Crystals of space group P4/mmm that contain nickel: maximum instantaneous d-shell moment, Sommerfeld coefficient and quasiparticle mass enhancement

Table 1 lists the maximum instantaneous d-shell moment, Sommerfeld coefficient and quasiparticle mass enhancement of 7 crystals of space group P4/mmm that contain nickel, calculated at the PBEsol+DMFT level with w2dynamics. Each structure had been relaxed with PBEsol before the present calculations. The DMFT results are for the paramagnetic state at 600 K.

| crystal | max. instantaneous moment of a d shell (μB) | Sommerfeld coefficient γ (mJ/(K²·mol of atoms)) | mass enhancement |
|---|---|---|---|
| Co2NiPt | 1.75 | 25.090 | 2.88 |
| NiAg | 1.00 | 10.755 | 3.00 |
| NiPt | 1.06 | 7.138 | 1.60 |
| Ga2CoNi | 1.38 | 1.535 | 1.35 |
| Co2NiAg | 1.80 | 34.331 | 4.78 |
| Co2NiIr | 1.62 | 11.247 | 1.93 |
| GaCo4Ni3 | 1.61 | 13.496 | 2.30 |

Among the crystals listed, the largest maximum instantaneous d-shell moment is found for Co2NiAg, at 1.80 μB, while NiAg has the smallest, at 1.00 μB. Crystals with a larger maximum instantaneous d-shell moment tend to have a larger Sommerfeld coefficient as well. Exceptions do occur. Ga2CoNi has a larger maximum instantaneous d-shell moment than NiAg (1.38 μB against 1.00 μB), yet its Sommerfeld coefficient is smaller (1.535 mJ/(K²·mol of atoms) against 10.755 mJ/(K²·mol of atoms)).